We calculate the mean nearest-neighbour distance and surface energy of 10 films that contain nitrogen with PET-OMat-S, using UPET, and collect the results below.

```
crystal        crystal structure    film  mean nearest-neighbour distance (Å)  surface energy (J/m²)
GaAlN2(100)                P-4m2   4.7 Å                               1.8590                    2.1
InN(110)             zinc blende  10.7 Å                               2.1472                    1.3
HfTi2CN2(010)               Imm2   8.7 Å                               2.1107                    1.2
ZrTiNbN3(110)               I4mm   4.4 Å                               2.1163                    1.0
YScN2(110)                P4/mmm  11.8 Å                               2.2776                    0.9
WN(10-10)               wurtzite  10.0 Å                               2.0027                    0.9
CaHfPN(11-20)                R3m   7.0 Å                               2.2452                    0.9
Ca2InN(001)                 Cmcm  12.5 Å                               2.5299                    0.5
B2PN(11-20)                  R3m   8.6 Å                               1.6377                    0.4
Ga2AsN(11-20)               P3m1   3.6 Å                               2.0055                    0.0
```

Ca2InN(001) has the largest mean nearest-neighbour distance in the table, at 2.5299 Å, and B2PN(11-20) the smallest, at 1.6377 Å. These results do not tie the mean nearest-neighbour distance to the surface energy in any consistent way.